# Computed volume per atom and density of crystals of space group P3m1 that contain sulfur

The following table covers 13 crystals of space group P3m1 that contain sulfur and gives their volume per atom and density as calculated with rev-vdW-DF2 in CP2K. The mean atomic mass does not come from the calculations. It follows directly from the formula.

```
crystal,volume per atom (Å³),density (g/cm³),mean atomic mass (u)
TiReTe2S2,22.475,6.81,92
SiSeS,19.995,3.85,46
NbWSe3S,20.957,7.21,91
Zn3HgTe2S2,26.428,5.62,90
Sn4Se7S,26.425,5.55,88
HfTeS,26.227,7.14,113
GeSeS,21.664,4.69,61
ReW3Se6S2,19.981,8.83,106
SnSeS,25.036,5.08,77
Hf4Se7S,24.827,7.24,108
Sn4TeSe4S3,26.358,5.33,85
HfSeS,23.567,6.80,97
Nb3ReSe4S4,20.565,6.12,76
```

We see no clear trend linking the density to the volume per atom in these data. Density equals the mean atomic mass divided by the volume per atom. With the mass in u and the volume in Å³, multiplying the quotient by 1.6605 gives the density in g/cm³.